Point defects in crystals that contain selenium: distance to the site's neighbours and change in volume per atom

We calculated the distance to the site's neighbours and change in volume per atom of 12 point defects in crystals that contain selenium with PBE+D4, using CP2K. The results are given in the table.

| crystal | crystal structure | defect | mean distance to neighbours (Å) | change in volume (%) |
|---|---|---|---|---|
| Bi3TeSe2 | P-3m1 | 8.33% P | 2.76 | -1.17 |
| Cd4TeSe2S | Pmm2 | 12.5% P | 2.50 | -0.94 |
| Se | P3_121 | Cl-doped, +3% biaxial strain in the (0001) plane, cell of 27 atoms | 2.75 | -0.62 |
| Cd5Te4Se | R3m | 25% Sb | 2.84 | -0.41 |
| Bi4Se3 | R-3m | Br-doped, +0.8% biaxial strain in the (0001) plane, cell of 28 atoms | 3.20 | 0.52 |
| Sr4Se3S | R-3m | P-doped, cell of 32 atoms | 3.09 | 0.60 |
| HgCdSe2 | P3m1 | Sb-doped, cell of 36 atoms | 2.76 | 0.85 |
| GaIn3Se4 | P3m1 | Te-doped, cell of 32 atoms | 2.81 | 1.40 |
| Zn2TeSe | Pm | I-doped, cell of 24 atoms | 2.84 | 2.39 |
| Zn3Cd2SeS4 | R3m | Br-doped, cell of 30 atoms | 2.69 | 3.28 |
| Te4Se5 | P1 | 25% I | 3.13 | 3.50 |
| Cd4SeS3 | P3m1 | 25% In | 2.62 | 4.41 |

The largest distance to the site's neighbours in the table is that of Br-doped Bi4Se3, 3.20 Å. The smallest is that of Cd4TeSe2S with 12.5% P, 2.50 Å. The distance to the site's neighbours shows no clear trend with the change in volume per atom. Crystals that contain cadmium (5 of them) have a mean distance to the site's neighbours of 2.68 Å, compared with 2.94 Å for the others.